## Table of minimum direct gap, effective hole mass and effective electron mass for crystals that contain aluminium

We calculated the minimum direct gap, effective hole mass and effective electron mass of 10 crystals that contain aluminium with PBE+D3(BJ) as implemented in GPAW, and the values are collected in the table. The geometries used here were taken from earlier relaxations with PBE. Unlike the other columns, the mean atomic mass was derived from the chemical formula rather than from the calculations.

```
crystal      structure  minimum direct gap (eV)  hole mass (mₑ)  mean atomic mass (u)  electron mass (mₑ)
Al2AsP             R3m                      2.1             0.3                 39.96                0.33
AlGa3AsP3           Cm                      1.3             0.2                 50.50                0.12
Al2B3Sb5            C2                      1.3             0.2                 69.52                0.31
AlIn5P6           P3m1                      0.8             0.2                 65.58                0.07
AlGaInP3          Imm2                      1.4             0.2                 50.74                0.13
AlIn2As2P           Cm                      0.5             0.1                 72.91                0.04
Al2GaInO6           Cm                      2.0             2.9                 33.45                0.28
LaLuAl2O6        I-42m                      3.9             1.1                 46.38                0.75
Al2B3As5            C2                      1.6             0.2                 46.10                0.36
Al2Ga4As3P3         Cm                      1.0             0.2                 54.21                0.10
```

The minimum direct gap ranged from 0.5 eV for AlIn2As2P to 3.9 eV for LaLuAl2O6. Crystals with a larger minimum direct gap generally had a larger effective electron mass, although the trend was not strict. For AlGaInP3 and Al2B3Sb5, the relation was reversed: AlGaInP3 had the larger minimum direct gap (1.4 eV, compared with 1.3 eV), yet its effective electron mass (0.13 mₑ) was smaller than that of Al2B3Sb5 (0.31 mₑ).